# Table of volume per atom and band gap for crystals that contain lead

Below you find the volume per atom and band gap for 15 crystals that contain lead. The numbers are calculated values. We used TPSS in VASP 6.6.1.

```
crystal,structure,volume per atom (Å³),band gap (eV)
Hf2TiPb3O9,Pm,13.7,2.420
CsPbBr3,cubic perovskite,43.6,1.932
HgPb4S5,I-4m2,34.6,1.147
BaSn2PbO6,Pmm2,14.1,1.128
Ca2HfPbO6,P4/mmm,14.4,1.000
PbTe,zinc blende,49.5,0.798
Pb6SeS5,C2/m,27.1,0.433
BeCdPb2As4,I-42m,27.1,0.000
CrPbO3,cubic perovskite,11.4,0.000
PbSb,WC type,29.0,0.000
PbAs,WC type,25.3,0.000
KPb2,cubic Laves,36.2,0.000
PbC3,P-4m2,12.1,0.000
PbSnS2,P4/mmm,25.7,0.000
PbSe2,I4/mcm,27.1,0.000
```

In this table, the band gap and the volume per atom show no clear relation. The volume per atom spans a range from 11.4 Å³ for CrPbO3 to 49.5 Å³ for PbTe.